For 11 phosphorus interstitials, the defect formation energy and maximum shift of a host atom were calculated with PET-OMAD-S, using UPET 0.3.1. The results are collected in the table that follows.

```
crystal,crystal structure,defect,defect formation energy (eV),max. shift of a host atom (Å)
InPd5P,P4/mmm,"P interstitial, cell of 29 atoms",1.540,0.1
TaNbP2,Imm2,"P interstitial, cell of 33 atoms",3.030,0.3
MoP,WC type,"P interstitial, cell of 37 atoms",6.131,0.3
GaAlP2,P4/mmm,"P interstitial, cell of 33 atoms",1.175,0.5
ScAlAsP,Pmn2_1,"P interstitial, cell of 33 atoms",0.824,0.6
Ta2O5,Cmmm,"P interstitial, cell of 29 atoms",2.311,0.9
Al2In3AsP4,Cm,"P interstitial, cell of 31 atoms",2.535,0.9
CaCuP,P6_3/mmc,"P interstitial, cell of 25 atoms",1.631,1.0
CuP2,P2_1/c,"P interstitial, cell of 25 atoms",2.600,1.3
InBP2,R3m,"P interstitial, cell of 29 atoms",-0.141,1.8
Al3P2N,C222,"P interstitial, cell of 25 atoms",2.445,2.2
```

The highest defect formation energy in the table belongs to the P interstitial in MoP (6.131 eV), the lowest to the P interstitial in InBP2 (−0.141 eV). In this table, the maximum shift of a host atom and the defect formation energy show no clear relation to each other.

The defects considered here are neutral, and their energies refer to atoms exchanged with the pure elements.